The table lists the formation energy and lattice parameter a of 7 crystals of space group Pmm2 that contain arsenic, calculated with AM05 in SIESTA.

```
crystal     formation energy (eV/atom)  a (Å)
NaScBi2As2                      −0.422  3.826
In4As3P                         −0.213  4.294
GaInSbAs                        −0.169  4.324
GaIn3AsP3                       −0.238  4.137
InBSbAs                          0.285  3.358
GaIn3Bi3As                      −0.003  4.588
GaTlAsP                         −0.063  4.118
```

The formation energy does not follow the lattice parameter a in any clear way here. The lattice parameter a is largest for GaIn3Bi3As (4.588 Å) and smallest for InBSbAs (3.358 Å).